The mean nearest-neighbour distance and band gap of 9 crystals of space group P2 were calculated with PBE in VASP 6.6.1 and are tabulated below. Mean atomic masses derive from the formulas, not from the calculations.

| crystal | mean atomic mass (u) | mean nearest-neighbour distance (Å) | band gap (eV) |
|---|---|---|---|
| LaYTaNbO8 | 52.5 | 2.00 | 3.50 |
| LiAlW2O8 | 44.1 | 1.87 | 3.03 |
| Li2ZnGe2O6 | 29.1 | 1.81 | 2.78 |
| MgCdWMoO8 | 45.4 | 1.90 | 2.61 |
| YSc2AlN4 | 32.7 | 2.11 | 0.66 |
| HgCdTe2 | 142.1 | 2.80 | 0.29 |
| Co2ReWO8 | 51.3 | 1.90 | 0.00 |
| GeBiSbTe4 | 130.5 | 2.89 | 0.00 |
| TaVTe4Se4 | 105.8 | 2.70 | 0.00 |

Of the crystals listed, GeBiSbTe4 has the largest mean nearest-neighbour distance (2.89 Å) and Li2ZnGe2O6 the smallest mean nearest-neighbour distance (1.81 Å). The mean nearest-neighbour distance broadly follows the mean atomic mass: crystals whose mean atomic mass is higher mostly have a larger mean nearest-neighbour distance. Co2ReWO8 departs from this: its mean atomic mass is higher than that of YSc2AlN4 (51.3 u against 32.7 u), yet its mean nearest-neighbour distance is smaller (1.90 Å against 2.11 Å).